Listed below are the calculated maximum gap near the Fermi level, change in volume per atom and distance to the site's neighbours of 7 point defects in crystals that contain oxygen. All values come from vdW-DF-cx calculations carried out in SIESTA.

| crystal | crystal structure | defect | max. gap near the Fermi level (eV) | change in volume (%) | mean distance to neighbours (Å) |
|---|---|---|---|---|---|
| TiSiO4 | I-4 | Ag-doped, cell of 24 atoms | 2.7 | -12.90 | 2.01 |
| La2O3 | Ia-3 | Y-doped, cell of 40 atoms | 3.5 | -1.22 | 2.32 |
| MgZn3O4 | Pm | 16.7% Al | 1.3 | 0.54 | 1.83 |
| SrTiO3 | Imma | 8.33% F | 2.1 | 1.12 | 2.11 |
| Ta2O5 | Cmmm | 10% N | 1.2 | 1.18 | 1.93 |
| Hf3SnO8 | Immm | Bi-doped, cell of 24 atoms | 1.0 | 3.28 | 2.23 |
| SrBi2O4 | C2/m | 6.25% S | 2.0 | 9.50 | 2.52 |

Of all crystals listed, SrBi2O4 with 6.25% S has the largest change in volume per atom (9.50 %), while Ag-doped TiSiO4 has the smallest (-12.90 %). In most cases, the crystals with a larger maximum gap near the Fermi level are those with a smaller change in volume per atom. The tendency does not hold for every pair. For SrBi2O4 with 6.25% S, the maximum gap near the Fermi level is larger than for Ta2O5 with 10% N (2.0 eV and 1.2 eV), but the change in volume per atom is larger (9.50 % and 1.18 %).